# Table of maximum atomic spin moment, distance to the site's neighbours and gap between filled and empty levels for point defects in crystals that contain molybdenum

VASP calculations at the r2SCAN level gave the maximum atomic spin moment, distance to the site's neighbours and gap between filled and empty levels of the 11 point defects in crystals that contain molybdenum listed here.

```
crystal    crystal structure                      defect  max. spin moment of an atom (μB)  mean distance to neighbours (Å)  gap between filled and empty levels (eV)
NiMoO4                  P2/c  Cu-doped, cell of 24 atoms                              1.64                            2.057                                     0.351
Sr2NiMoO6               I4/m                     8.33% N                              1.61                            1.832                                     0.000
MoSe2                      –                25% V, sheet                              0.75                            2.491                                     0.065
CaMoO4                I4_1/a                     6.25% N                              0.53                            1.838                                     1.165
WMoO6                   P4mm                     16.7% N                              0.49                            1.799                                     0.000
MoS2                       –              7.14% I, sheet                              0.31                            2.867                                     0.000
Zn3MoN4               Pmn2_1   C-doped, cell of 32 atoms                              0.26                            2.024                                     0.403
MoTe2                      –             12.5% As, sheet                              0.25                            2.530                                     0.178
K2MoO4                spinel                       25% V                              0.24                            1.721                                     0.207
Mg3MoN4               Pmn2_1  Ag-doped, cell of 32 atoms                              0.24                            2.258                                     0.321
MgZnMo2O8                 P2   V-doped, cell of 24 atoms                              0.24                            1.788                                     0.000
```

The distance to the site's neighbours does not follow the gap between filled and empty levels in any clear way here.